### Films with (11-20) faces, with computed minimum direct gap and ionisation energy

The table below lists the minimum direct gap and ionisation energy of 13 films with (11-20) faces, as calculated with HSE06@PBE in GPAW 26.7.0. The calculations were performed on structures previously relaxed with r2SCAN.

| crystal | crystal structure | film | minimum direct gap (eV) | ionisation energy (eV) |
|---|---|---|---|---|
| CdPbSeS(11-20) | R3m | 6.1 Å | 2.72 | 5.5 |
| SiGe3(11-20) | R3m | 7.9 Å, H-capped | 1.79 | 4.8 |
| Rb2PtC2(11-20) | P-3m1 | 11.0 Å | 1.62 | 2.7 |
| SiGe(11-20) | wurtzite | 7.8 Å, H-capped | 2.84 | 5.1 |
| InAlN2(11-20) | R3m | 8.3 Å | 1.89 | 5.9 |
| MgHgTeSe(11-20) | R3m | 8.9 Å | 2.15 | 5.9 |
| Si3Ge2Sn(11-20) | P3m1 | 4.0 Å, H-capped | 2.72 | 5.4 |
| LiBC(11-20) | P6_3/mmc | 4.1 Å | 1.16 | 4.1 |
| AlInO3(11-20) | R3c | 10.3 Å | 3.38 | 7.8 |
| InP(11-20) | wurtzite | 8.4 Å | 2.12 | 5.8 |
| KIO3(11-20) | R3m | 6.2 Å | 4.78 | 7.1 |
| MgCdS2(11-20) | P3m1 | 12.2 Å | 3.25 | 6.9 |
| Zn2HgTe3(11-20) | P3m1 | 8.8 Å | 1.97 | 5.6 |

If the crystals are compared pairwise, the one with the larger minimum direct gap mostly also has the higher ionisation energy. If SiGe(11-20) is compared with InAlN2(11-20), the tendency is seen to be reversed. The minimum direct gap of SiGe(11-20) (2.84 eV) is larger than that of InAlN2(11-20) (1.89 eV), whereas its ionisation energy (5.1 eV) is lower than that of InAlN2(11-20) (5.9 eV). Of the crystals listed, KIO3(11-20) has the largest minimum direct gap (4.78 eV), while LiBC(11-20) has the smallest minimum direct gap (1.16 eV).